## Table of mean nearest-neighbour distance, lattice parameter c and bulk modulus for crystals of space group Amm2 that contain phosphorus

The mean nearest-neighbour distance, lattice parameter c and bulk modulus reported here for 8 crystals of space group Amm2 that contain phosphorus are calculated values. I obtained them with PBEsol, as implemented in VASP, and list them in the table.

```
crystal,mean nearest-neighbour distance (Å),c (Å),bulk modulus (GPa)
AlIn3Sb2P2,2.563,12.215,56
Ga4Sb3P,2.507,11.888,57
Al3GaSb3P,2.526,11.966,57
Al2Ga2Sb3P,2.522,11.935,58
Al2In2SbP3,2.468,11.660,67
Al2GaInAs3P,2.456,11.419,69
Ga4As3P,2.405,11.196,73
Al2B2AsP3,2.124,10.537,110
```

On the whole, the bulk modulus falls as the mean nearest-neighbour distance rises: where the mean nearest-neighbour distance is larger, the bulk modulus is mostly lower. The trend breaks down for Al2Ga2Sb3P relative to Ga4Sb3P. Its mean nearest-neighbour distance is larger, at 2.522 Å against 2.507 Å, but its bulk modulus is higher, at 58 GPa against 57 GPa. At 110 GPa, the bulk modulus of Al2B2AsP3 is the highest in the table. The lowest bulk modulus, 56 GPa, belongs to AlIn3Sb2P2. The 5 crystals that contain antimony have a mean bulk modulus of 59 GPa, compared with 84 GPa for the remaining ones.